The table lists the effective electron mass and band gap of 19 crystals that contain oxygen, calculated with PBE+D3(BJ) in VASP 6.6.1.

| crystal | electron mass (mₑ) | band gap (eV) |
|---|---|---|
| HfZnAl2O6 (P-3m1) | 1.56 | 1.1 |
| Bi3As5O12 (P1) | 1.40 | 2.6 |
| CuAuO4F2 (C2) | 0.91 | 0.5 |
| LiPO3 (R3m) | 0.71 | 3.1 |
| SiGeO4 (C2) | 0.65 | 3.8 |
| ZrSb2H2O6 (P-3m1) | 0.64 | 2.9 |
| RbNaCl2O8 (R3m) | 0.63 | 4.5 |
| Si2CO2 (I-4m2) | 0.61 | 2.7 |
| Si2GeO6 (C222) | 0.55 | 4.6 |
| SiO2 (I4/mcm) | 0.47 | 4.8 |
| InAgP2O6 (C2) | 0.45 | 1.1 |
| AlH3O3 (P2_1/c) | 0.43 | 5.6 |
| Zr2SiGeO8 (Pmm2) | 0.35 | 1.7 |
| AlGaO3 (R3m) | 0.30 | 1.9 |
| SnO2 (CdI2 type) | 0.28 | 1.8 |
| Ge2CO2 (I-4m2) | 0.28 | 1.4 |
| As2IBrO2 (P4mm) | 0.27 | 0.4 |
| MgZnGe4O10 (Amm2) | 0.26 | 1.6 |
| MgCdGeSnO6 (R3) | 0.22 | 1.5 |

Within this set, the band gap and the effective electron mass vary largely independently of each other. Among the 5 crystals that contain silicon, the band gap averages 3.5 eV. Among the remaining crystals it averages 2.1 eV. The band gap ranges from 0.4 eV for As2IBrO2 to 5.6 eV for AlH3O3.